This memo covers 7 crystals of four elements. For each one the table gives the minimum optical phonon frequency, maximum zone-centre phonon frequency without LO shift and density, calculated with MACE-MPA-0+D3(BJ) in MACE.

```
crystal     structure  min. optical phonon at Γ (cm⁻¹)  max. phonon at Γ, no LO shift (cm⁻¹)  density (g/cm³)
NaLiNb2Se6         R3                            30.77                                   285            5.040
BaCaHf2O6      P4/mmm                          −133.47                                   811            7.418
Zr3TiSe2O6         Pm                          −139.05                                   648            5.278
ZrTiSn2S8          P2                            52.62                                   330            4.069
GaTlCu2S4         I-4                            65.67                                   319            5.471
TiAl2PbO6        Imm2                          −194.42                                   792            6.484
CaMg2BiP         P3m1                           102.96                                   304            4.430
```

In general, a higher minimum optical phonon frequency goes with a lower maximum zone-centre phonon frequency without LO shift in this set, with some exceptions. One exception is GaTlCu2S4: its minimum optical phonon frequency is higher than that of NaLiNb2Se6 (65.67 cm⁻¹ against 30.77 cm⁻¹), yet its maximum zone-centre phonon frequency without LO shift is higher (319 cm⁻¹ against 285 cm⁻¹).

I split the table into the 3 crystals that contain oxygen and the remainder. The mean maximum zone-centre phonon frequency without LO shift is 750 cm⁻¹ in the first group and 310 cm⁻¹ in the second. I find the highest maximum zone-centre phonon frequency without LO shift for BaCaHf2O6, 811 cm⁻¹, and the lowest maximum zone-centre phonon frequency without LO shift for NaLiNb2Se6, 285 cm⁻¹.

Negative entries in the phonon table are imaginary frequencies, not real negative ones. I read each of them as a sign that the structure is unstable in this form.